Calculated values: change in volume per atom, maximum atomic spin moment and maximum gap near the Fermi level of point defects in crystals that contain gallium

Calculations with r2SCAN, performed in the unnamed code, provide the change in volume per atom, maximum atomic spin moment and maximum gap near the Fermi level of the 10 point defects in crystals that contain gallium shown below.

```
crystal	crystal structure	defect	change in volume (%)	max. spin moment of an atom (μB)	max. gap near the Fermi level (eV)
GaCuSe2	I-42d	Fe-doped, cell of 32 atoms	-0.225	3.62	0.2
GaInP2	Pmn2_1	Fe-doped, cell of 32 atoms	-0.160	3.47	0.5
MnGa2Se4	I-4	Cr-doped, cell of 35 atoms	0.251	4.44	0.6
SrAlGaS4	P4/nbm	Hg-doped, cell of 28 atoms	0.639	0.14	2.6
Al2GaInN4	Cm	C-doped, cell of 32 atoms	0.968	0.33	1.3
GaP	zinc blende	Ta-doped, cell of 32 atoms	1.118	0.93	0.7
GaN	wurtzite	Au-doped, cell of 36 atoms	1.960	0.49	1.0
NbGaO4	C2/m	Sn-doped, cell of 36 atoms	2.090	0.22	3.7
Al3GaO6	Cm	Cd-doped, cell of 40 atoms	2.917	0.38	4.1
Ga4GeO8	C2/m	Hg-doped, cell of 26 atoms	5.634	0.26	1.1
```

Crystals with a larger maximum atomic spin moment generally have a smaller maximum gap near the Fermi level. Against this tendency, the maximum gap near the Fermi level of Cd-doped Al3GaO6 is larger than that of Hg-doped SrAlGaS4, 4.1 eV as opposed to 2.6 eV, even though Cd-doped Al3GaO6 has the larger maximum atomic spin moment of the two (0.38 μB as opposed to 0.14 μB).